### Table of formation energy and density for crystals of space group C2/c that contain chlorine

We consider 10 crystals of space group C2/c that contain chlorine. Their formation energy and density were calculated with VASP at the PBEsol level and are listed below.

```
crystal	formation energy (eV/atom)	density (g/cm³)
Hg2P3Cl	-0.231	6.770
Cd2P3Cl	-0.365	4.453
Na2Co3P2Cl2	-0.424	3.939
Na2Ni3P2Cl2	-0.555	3.787
Na2Fe3P2Cl2	-0.352	3.695
Na2Mn3P2Cl2	-0.396	3.568
Na3I2Cl	-1.527	3.390
CaNiCl5	-1.267	2.959
Na3ICl2	-1.664	2.885
CaTiCl5	-1.916	2.442
```

As the density increases, the formation energy mostly increases too. Not every pair follows this pattern. For Na2Co3P2Cl2 the density is 3.939 g/cm³ and for Na2Fe3P2Cl2 it is 3.695 g/cm³, so Na2Co3P2Cl2 has the higher density, yet the formation energy of Na2Co3P2Cl2, -0.424 eV/atom, is lower than the -0.352 eV/atom of Na2Fe3P2Cl2. Another case that does not follow the tendency concerns Na2Ni3P2Cl2 and Na2Mn3P2Cl2. Na2Ni3P2Cl2 has the higher density of the two (3.787 g/cm³ compared with 3.568 g/cm³), whereas its formation energy is lower, at -0.555 eV/atom compared with -0.396 eV/atom for Na2Mn3P2Cl2. Of the crystals listed, Hg2P3Cl has the highest formation energy, -0.231 eV/atom, and CaTiCl5 the lowest, -1.916 eV/atom. Averaged over the 6 crystals that contain phosphorus, the formation energy is -0.387 eV/atom. For the remaining crystals the mean is -1.593 eV/atom.